### Calculated distance to the site's neighbours, density of states near the Fermi level and substitution energy of arsenic-doped crystals

The table lists the distance to the site's neighbours, density of states near the Fermi level and substitution energy of 12 arsenic-doped crystals, which I calculated with r2SCAN in the unnamed code.

```
crystal   crystal structure                      defect  mean distance to neighbours (Å)  DOS within 0.4 eV of the Fermi level (states/eV per atom)  substitution energy (eV)
Ta2Si                I4/mcm  As-doped, cell of 24 atoms                            2.644                                                       0.55                      0.91
Cu2PS4                I-42m  As-doped, cell of 56 atoms                            2.197                                                       0.70                      0.98
Ge7Pb                  Pmm2  As-doped, cell of 32 atoms                            2.634                                                       0.13                      0.20
RhGe                  P2_13  As-doped, cell of 32 atoms                            2.872                                                       0.25                      0.45
Ti2Si3Ge                 P2  As-doped, cell of 36 atoms                            2.713                                                       0.32                     -0.38
Hf3Si2               P4/mbm  As-doped, cell of 30 atoms                            2.761                                                       0.60                     -0.40
HfTi3Si8               C222  As-doped, cell of 36 atoms                            2.722                                                       0.32                     -0.12
Pd3P                   Pnma  As-doped, cell of 32 atoms                            2.496                                                       0.35                      0.65
CdO               rock salt  As-doped, cell of 32 atoms                            2.564                                                       0.23                      4.83
NiSi                   Pnma  As-doped, cell of 32 atoms                            2.460                                                       0.28                      0.73
Hf2Ge                I4/mcm  As-doped, cell of 24 atoms                            2.792                                                       0.37                     -0.59
Pd                      fcc  As-doped, cell of 27 atoms                            2.748                                                       1.50                     -1.19
```

At the top of the range in distance to the site's neighbours is As-doped RhGe with 2.872 Å, at the bottom As-doped Cu2PS4 with 2.197 Å. Crystals with a higher substitution energy mostly have a smaller distance to the site's neighbours. An exception to this tendency: As-doped RhGe has a substitution energy of 0.45 eV, above the -0.38 eV of As-doped Ti2Si3Ge, but its distance to the site's neighbours (2.872 Å) is larger than that of As-doped Ti2Si3Ge (2.713 Å). I find a further exception in As-doped Pd3P and As-doped Ta2Si. For As-doped Pd3P I get a substitution energy of 0.65 eV and a distance to the site's neighbours of 2.496 Å, whereas As-doped Ta2Si, with the higher substitution energy of 0.91 eV, has a distance to the site's neighbours of 2.644 Å, which is larger.